Crystals that contain lead: formation energy and minimum direct gap

Here 13 crystals that contain lead appear with their formation energy and minimum direct gap, each computed with r2SCAN using VASP 6.6.1.

```
crystal,formation energy (eV/atom),minimum direct gap (eV)
Ge2PbSe3 (P-3m1),-0.30,0.17
Sn8Pb2Te5Se5 (Cm),-0.38,0.23
Pb6Te5Se (P-3m1),-0.54,0.99
Pb4Te2SeS (C2/m),-0.58,0.91
SnPb2Se3 (P-3m1),-0.59,0.28
Pb3Se2S (P-3m1),-0.68,0.68
PbSO3 (P2_1/m),-1.45,3.78
V2Pb3O8 (C2),-2.11,3.14
ScNbPb2O6 (Pmm2),-2.55,2.75
K2SnPbF6 (P4/mmm),-2.56,2.38
ScTaPb2O6 (Pmm2),-2.61,3.25
BaTa2Al2Pb3O12 (I4mm),-2.68,2.06
Zr2TiPb3O9 (Amm2),-2.69,3.25
```

The formation energy ranges from -2.69 eV/atom for Zr2TiPb3O9 to -0.30 eV/atom for Ge2PbSe3. In most pairs of crystals, the one with the larger minimum direct gap has the lower formation energy.

PbSO3 breaks the pattern relative to BaTa2Al2Pb3O12. Its minimum direct gap is larger (3.78 eV against 2.06 eV), and still its formation energy is higher (-1.45 eV/atom against -2.68 eV/atom). Crystals that contain selenium (6 of them) reach a mean formation energy of -0.51 eV/atom, against -2.38 eV/atom for the rest.